Using VASP and PBEsol, we calculated the degree of spin polarisation near the Fermi level, net spin moment per atom and density for 9 crystals of space group P4/mmm, and the table shows the results.

| crystal | degree of spin polarisation (%) | net moment per atom (μB) | density (g/cm³) |
|---|---|---|---|
| Ta2FeRu | 38.4 | 0.34 | 14.62 |
| MnCoPd6 | 42.3 | 0.95 | 11.14 |
| Zn2CrAu | 14.5 | 0.84 | 10.79 |
| Fe5Co2Ni2Pd | 74.1 | 1.86 | 9.00 |
| PrIn5Rh | 66.0 | 0.33 | 8.52 |
| LaMnAl2 | 17.9 | 0.33 | 5.79 |
| Sr2ZrVO6 | 82.2 | 0.09 | 5.39 |
| Mg2CdFeO4 | 71.2 | 0.39 | 5.01 |
| Ca2VGeO6 | 82.7 | 0.08 | 4.69 |

The degree of spin polarisation near the Fermi level generally moves against the density. Crystals with a higher density mostly show a lower degree of spin polarisation near the Fermi level, even if not all of them do. Compare Ta2FeRu with Zn2CrAu. Ta2FeRu has a higher density, 14.62 g/cm³ against 10.79 g/cm³, and still its degree of spin polarisation near the Fermi level, at 38.4 %, is higher than that of Zn2CrAu, at 14.5 %. The same thing happens with MnCoPd6 and LaMnAl2. With 11.14 g/cm³, MnCoPd6 has the higher density of the two (LaMnAl2 has 5.79 g/cm³), and still its degree of spin polarisation near the Fermi level is higher, at 42.3 % against 17.9 % for LaMnAl2. Among the 3 crystals that contain oxygen, the mean density is 5.03 g/cm³. The remaining crystals average 9.98 g/cm³. Of all the crystals here, Ta2FeRu has the highest density (14.62 g/cm³) and Ca2VGeO6 the lowest (4.69 g/cm³).